A table of films that contain arsenic and their electron affinity and minimum direct gap

The table below lists the electron affinity and minimum direct gap of 20 films that contain arsenic. All values were calculated with HSEsol in VASP 6.6.1. Keep in mind that the structures were first relaxed with PBEsol, and only then were the values calculated with another method.

| crystal | crystal structure | film | electron affinity (eV) | minimum direct gap (eV) |
|---|---|---|---|---|
| GaIn2As3(11-20) | P3m1 | 4.2 Å | 3.442 | 2.358 |
| ScAlAsP(100) | Pmn2_1 | 6.1 Å | 3.640 | 1.496 |
| Ga3SbAsP(11-20) | P3m1 | 4.1 Å | 3.572 | 2.308 |
| Al3SbAs2(010) | Imm2 | 18.6 Å | 4.242 | 1.684 |
| In4AsP3(11-20) | – | 10 Å, As at the surface | 4.020 | 1.656 |
| Ga3SbAs2(100) | I-4m2 | 10.3 Å | 3.950 | 1.254 |
| RhAsTe(001) | P2_13 | 6.2 Å | 4.454 | 0.802 |
| GaInAs2(100) | Pmn2_1 | 4.2 Å | 3.452 | 2.212 |
| Ga2In2AsPN2(11-20) | – | 7 Å, P at the surface | 4.591 | 0.585 |
| Al2AsP(100) | Pmn2_1 | 5.9 Å | 5.049 | 0.986 |
| NaBeAs(11-20) | P6_3/mmc | 3.8 Å | 2.422 | 2.432 |
| Al4SbAs2P(11-20) | R3m | 10.2 Å | 4.468 | 1.404 |
| AlIn2AsP2(11-20) | P3m1 | 6.1 Å | 4.646 | 1.259 |
| In2AsN(110) | – | 9 Å, N at the surface | 5.132 | 0.180 |
| AlBSbAs(11-20) | R3m | 7.7 Å | 4.223 | 1.466 |
| In3As2P(11-20) | P3m1 | 4.3 Å | 3.414 | 2.332 |
| Al3In2As2P3(11-20) | R3m | 8.1 Å | 3.985 | 2.249 |
| SrCd2As2(0001) | P-3m1 | 14.7 Å | 3.601 | 0.973 |
| As3P(10-11) | R-3m | 5.4 Å | 3.914 | 0.503 |
| Al5As2P3(100) | Imm2 | 3.9 Å | 3.580 | 2.859 |

Crystals with a larger electron affinity mostly have a smaller minimum direct gap. Al3SbAs2(010) and SrCd2As2(0001) go against this. With 4.242 eV, Al3SbAs2(010) has the larger electron affinity (for SrCd2As2(0001) it is 3.601 eV), but the minimum direct gap of Al3SbAs2(010), 1.684 eV, is larger than that of SrCd2As2(0001), 0.973 eV. Here is one more case that breaks the pattern. The electron affinity is larger for Al4SbAs2P(11-20) (4.468 eV) than for As3P(10-11) (3.914 eV), yet the minimum direct gap of Al4SbAs2P(11-20), 1.404 eV, is larger than the 0.503 eV found for As3P(10-11). SrCd2As2(0001) and Al5As2P3(100) are close in electron affinity, 3.601 eV against 3.580 eV, yet they differ clearly in minimum direct gap, 0.973 eV against 2.859 eV. Of all the crystals in the table, In2AsN(110) has the largest electron affinity, 5.132 eV, and NaBeAs(11-20) has the smallest, 2.422 eV.